A survey of minimum direct gaps in crystals that contain oxygen

For 10 crystals that contain oxygen we collect here the minimum direct gaps, obtained from calculations with HSE06@PBE in GPAW 26.7.0. Before these calculations, all structures were relaxed with r2SCAN. It should be kept in mind that the mean atomic mass follows from the formula alone and is not a computed result.

```
crystal            structure  mean atomic mass (u)  minimum direct gap (eV)
CO2                 P4_12_12                  14.7                    9.195
SrHfO3      cubic perovskite                  62.8                    5.862
KLaZr2O6               I-42m                  45.6                    5.644
Mg4HfSiO8               C2/m                  30.8                    5.256
Ba4NbInO8               C2/m                  63.2                    4.791
HfSnO4                  R-3m                  60.2                    4.517
ZrHf2GeO8               P2/m                  54.1                    4.413
ZrAl2PbO6                R32                  44.8                    4.279
Ba3Ta2SnO9          P6_3/mmc                  69.1                    3.370
NbO2                  I4_1/a                  41.6                    1.381
```

The minimum direct gap is largest for CO2 (9.195 eV) and smallest for NbO2 (1.381 eV). Knowing the minimum direct gap of a crystal here tells us little about its mean atomic mass, since the two do not appear to be related in any clear way.